**Maximum gap near the Fermi level and distance to the site's neighbours of point defects in crystals that contain phosphorus**

I calculated the maximum gap near the Fermi level and distance to the site's neighbours of 10 point defects in crystals that contain phosphorus with r2SCAN, using the unnamed code, and collected the results in the table below.

| crystal | crystal structure | defect | max. gap near the Fermi level (eV) | mean distance to neighbours (Å) |
|---|---|---|---|---|
| GaInP2 | P-4m2 | Si-doped, cell of 32 atoms | 1.41 | 2.2950 |
| AlIn3P4 | P-43m | Si-doped, cell of 32 atoms | 1.52 | 2.3119 |
| MgGeP2 | I-42d | 25% Ag | 1.30 | 2.4935 |
| GaP | wurtzite | As-doped, cell of 48 atoms | 0.87 | 2.5083 |
| Ga5In2P7 | Imm2 | 10% Hg | 1.25 | 2.5087 |
| Ca2Be4As3P | Cm | Te-doped, cell of 50 atoms | 0.95 | 2.5561 |
| Al2GaAs2P | Cm | 25% Te | 1.61 | 2.7002 |
| AlIn5As2P4 | Cm | Pb-doped, cell of 36 atoms | 0.35 | 2.7338 |
| InP | zinc blende | Te-doped, cell of 32 atoms | 0.78 | 2.7440 |
| In7As4P3 | R3 | Te-doped, cell of 28 atoms | 0.38 | 2.8946 |

In this table Al2GaAs2P with 25% Te reaches the largest maximum gap near the Fermi level, 1.61 eV, while Pb-doped AlIn5As2P4 has the smallest maximum gap near the Fermi level, 0.35 eV. The maximum gap near the Fermi level and the distance to the site's neighbours tend to run against each other: where the maximum gap near the Fermi level is larger, the distance to the site's neighbours is mostly smaller.

Against this tendency, the distance to the site's neighbours of Al2GaAs2P with 25% Te (2.7002 Å) is larger than that of MgGeP2 with 25% Ag (2.4935 Å), although Al2GaAs2P with 25% Te has a larger maximum gap near the Fermi level (1.61 eV against 1.30 eV). Of the crystals in the table, 4 contain gallium. Their mean maximum gap near the Fermi level is 1.28 eV, while the others average 0.88 eV.